This table covers 13 point defects in crystals that contain silicon. The distance to the site's neighbours and change in volume per atom shown for each were calculated with PBEsol, with the unnamed plane-wave code as the code.

| crystal | crystal structure | defect | mean distance to neighbours (Å) | change in volume (%) |
|---|---|---|---|---|
| Ta2Si | I4/mcm | Ti-doped, cell of 24 atoms | 2.993 | −0.31 |
| ZrHf4Ti2IrSi8 | Pm | 12.5% Na | 2.723 | 0.55 |
| Ti2Si3Ge | P2 | 6.25% Nb | 2.710 | 0.28 |
| CrCoSi2 | P2_1 | 6.25% Sn | 2.680 | 2.70 |
| W4Si7Ge | Amm2 | Ni-doped, cell of 36 atoms | 2.594 | −0.14 |
| SiGe9 | I-4m2 | Al-doped, cell of 50 atoms | 2.463 | 0.49 |
| Si3Ge6Sn | Cm | P-doped, cell of 30 atoms | 2.387 | 0.09 |
| SiGe | R3m | 12.5% P, +0.5% biaxial strain in the (0001) plane | 2.386 | −0.54 |
| MgCu2SiS4 | Pmn2_1 | As-doped, cell of 32 atoms | 2.373 | 1.13 |
| BaSi2 | Pnma | Be-doped, cell of 24 atoms | 2.306 | −0.97 |
| HfSiO4 | I4_1/amd | Au-doped, cell of 48 atoms | 2.275 | −0.02 |
| CdSiP2 | I-42d | 10% B | 2.008 | −2.18 |
| Si2N2O | Cmc2_1 | H-doped, cell of 60 atoms | 1.720 | 0.79 |

The largest distance to the site's neighbours in the table belongs to Ti-doped Ta2Si (2.993 Å), and the smallest to H-doped Si2N2O (1.720 Å). Comparing the distance to the site's neighbours with the change in volume per atom across the table shows no clear pattern. The distance to the site's neighbours barely differs between Ti2Si3Ge with 6.25% Nb (2.710 Å) and CrCoSi2 with 6.25% Sn (2.680 Å), yet the change in volume per atom is 0.28 % for the first and 2.70 % for the second.